The following electron affinity, band gap and ionisation energy of 18 films that contain cadmium were calculated with VASP at the r2SCAN level. Before these calculations, all structures had been relaxed with PBE.

```
crystal               crystal structure                     film  electron affinity (eV)  band gap (eV)  ionisation energy (eV)
ZnCdSeS(11-20)                     P3m1                    4.1 Å                    3.45          2.922                    6.37
Zn4CdSe5(11-20)                     R3m                    4.1 Å                    3.46          2.652                    6.11
Cd5Te4S(11-20)                      R3m                    4.6 Å                    3.41          2.350                    5.76
Cd3Se2S(100)                       Imm2                    4.3 Å                    3.78          2.327                    6.11
CdS(11-20)                            –    8 Å, S at the surface                    4.13          2.260                    6.39
Cd2TeS(11-20)                         –   8 Å, Te at the surface                    3.73          2.239                    5.96
CdSe(10-10)                    wurtzite                    3.8 Å                    3.78          2.088                    5.86
Cd2HgSeS2(11-20)                   P3m1                    4.3 Å                    3.98          2.036                    6.01
HgCdSe2(11-20)                     P3m1                    4.4 Å                    3.94          2.014                    5.96
Cd3SeS2(11-20)                     P3m1                    8.5 Å                    4.23          1.947                    6.18
ZnCdTe2(11-20)                      R3m                    9.0 Å                    3.62          1.944                    5.57
Cd3Hg2Te4Se(100)                  I-4m2                    4.6 Å                    3.73          1.743                    5.47
Mg5CdO6(100)                       C2/m                    9.2 Å                    3.11          1.487                    4.59
Sr3Cd3Ge3Te8Se4(100)                  –  13 Å, Se at the surface                    4.67          0.970                    5.64
SrCdGeTe4(100)                        –  13 Å, Te at the surface                    4.83          0.846                    5.67
CdSb(001)                          Pbca                   13.1 Å                    3.95          0.687                    4.63
Cd2SeS(11-20)                      R-3m                    7.9 Å                    4.80          0.599                    5.40
CdO(001)                      rock salt                   11.9 Å                    4.92          0.150                    5.07
```

Where the ionisation energy is higher, the band gap is mostly larger too. Cd3SeS2(11-20) and Cd5Te4S(11-20) go against this tendency: Cd3SeS2(11-20) has the higher ionisation energy (6.18 eV against 5.76 eV), yet its band gap is smaller (1.947 eV against 2.350 eV). Averaged over the 8 crystals that contain sulfur, the ionisation energy is 6.02 eV, compared with 5.46 eV for the rest. The ionisation energies span 4.59 eV (Mg5CdO6(100)) to 6.39 eV (CdS(11-20)).